**Crystals that contain magnesium: calculated formation energy, bulk modulus, Young's modulus and density**

Calculations with PET-OMat-S in UPET yielded the formation energy, bulk modulus, Young's modulus and density of 11 crystals that contain magnesium, which are listed below.

| crystal | formation energy (eV/atom) | bulk modulus (GPa) | Young's modulus (GPa) | density (g/cm³) |
|---|---|---|---|---|
| MgZn3C4N8 (C2) | −0.2703 | 67.0 | 55.4 | 2.864 |
| Mg3ZnC4N8 (R-3m) | −0.5535 | 92.3 | 79.3 | 2.778 |
| MgZn4S5 (R3m) | −0.9318 | 66.0 | 78.3 | 3.566 |
| Mg3Zn2CdTe6 (P31m) | −0.6667 | 36.1 | 39.1 | 4.519 |
| MgCd3Te4 (P-43m) | −0.5672 | 34.9 | 33.3 | 5.046 |
| Mg3TeSeS (Imm2) | −1.1534 | 43.8 | 41.7 | 3.095 |
| LaMgGa (P-62m) | −0.4774 | 48.0 | 75.8 | 5.022 |
| Mg2Hg2GePb3As8 (C2) | −0.0192 | 43.5 | 47.5 | 6.111 |
| Mg2ZnCdTe4 (Pm) | −0.6642 | 35.7 | 36.8 | 4.538 |
| MgVPCl (P4/mmm) | −0.5119 | 68.6 | 103.5 | 3.299 |
| Ba2MgS3 (P-3m1) | −1.7449 | 48.0 | 51.3 | 3.933 |

Of all entries, Mg3ZnC4N8 shows the highest bulk modulus, 92.3 GPa, and MgCd3Te4 the lowest, 34.9 GPa. The data suggest that the Young's modulus is generally higher in crystals whose bulk modulus is higher. An exception is MgZn3C4N8: its bulk modulus (67.0 GPa) is higher than that of MgZn4S5 (66.0 GPa), yet its Young's modulus (55.4 GPa) is lower than that of MgZn4S5 (78.3 GPa).